Results: ionisation energy, surface energy and band gap of films that contain hydrogen

This page collects the ionisation energy, surface energy and band gap of 6 films that contain hydrogen, as calculated with PBE in SIESTA.

| crystal | crystal structure | film | ionisation energy (eV) | surface energy (J/m²) | band gap (eV) |
|---|---|---|---|---|---|
| BaHCl(100) | P4/nmm | 4.4 Å | 5.40 | 0.4 | 4.40 |
| LaH2F(11-20) | P6/mmm | 4.1 Å | 4.75 | 0.5 | 3.26 |
| CaH2(010) | Pnma | 5.3 Å | 4.36 | 0.7 | 3.43 |
| LiH(110) | rock salt | 9.9 Å | 4.07 | 0.8 | 2.95 |
| RbKH2(11-20) | R-3m | 6.2 Å | 2.87 | 0.3 | 2.14 |
| Sr2PH(11-20) | P3m1 | 8.8 Å | 2.80 | 0.6 | 1.49 |

The band gap ranges from 1.49 eV for Sr2PH(11-20) up to 4.40 eV for BaHCl(100). Broadly speaking, crystals whose band gap is larger mostly have a higher ionisation energy too. This does not hold for CaH2(010) and LaH2F(11-20). The band gap of CaH2(010) is larger (3.43 eV against 3.26 eV), but its ionisation energy of 4.36 eV is lower than the 4.75 eV of LaH2F(11-20).